# Band gaps of crystals that contain germanium

For 8 crystals that contain germanium, the band gaps were calculated with LDA, using PySCF 2.15.1, and the results are collected in the following table. The crystal structures had been relaxed with PBEsol before these calculations. Unlike the other columns, the mean atomic mass is not calculated but taken from the formula.

```
crystal	band gap (eV)	mean atomic mass (u)
Li2GeO3 (Cmc2_1)	3.64	22.42
GeO2 (P4_12_12)	3.24	34.88
SiGe3 (P-4m2)	0.22	61.49
GeSnS2 (R-3m)	0.00	63.86
ZnCu2GeSe4 (I-42m)	0.00	72.62
Ge3TeSeS (I4mm)	0.25	76.09
Eu2AgGe (Heusler)	0.00	121.11
GePb (zinc blende)	0.00	139.91
```

In general, a higher mean atomic mass goes together with a smaller band gap. Ge3TeSeS and GeSnS2 form an exception: with mean atomic mass values of 76.09 u and 63.86 u, the band gap of Ge3TeSeS (0.25 eV) is larger than that of GeSnS2 (0.00 eV).